In SevenNet 0.13.0, with SevenNet-0, the minimum optical phonon frequency and elastic constant C33 were calculated for 8 crystals of space group P3m1 that contain nickel, and the table reports the results.

```
crystal,min. optical phonon at Γ (cm⁻¹),C33 (GPa)
Al2GaNi2,114.5,231.32
Co3NiPt,82.5,360.04
Al4Ni5Cu3,60.0,265.62
NiCu2Pt,58.0,257.29
NaNiCuS2,51.7,55.69
Al6NiCuPt2,48.9,210.61
CoNiRuGe6,36.6,153.65
ZnInNiP,11.2,64.45
```

- At 114.5 cm⁻¹, the minimum optical phonon frequency of Al2GaNi2 is the highest in the set. That of ZnInNiP, 11.2 cm⁻¹, is the lowest.
- Crystals with a higher elastic constant C33 mostly have a higher minimum optical phonon frequency as well.
- With an elastic constant C33 of 265.62 GPa, Al4Ni5Cu3 exceeds Al2GaNi2 (231.32 GPa) in this respect, yet the minimum optical phonon frequency of Al4Ni5Cu3, 60.0 cm⁻¹, is lower than that of Al2GaNi2, 114.5 cm⁻¹.
- On average, the minimum optical phonon frequency is 74.5 cm⁻¹ for the 3 crystals that contain aluminium and 48.0 cm⁻¹ for the rest.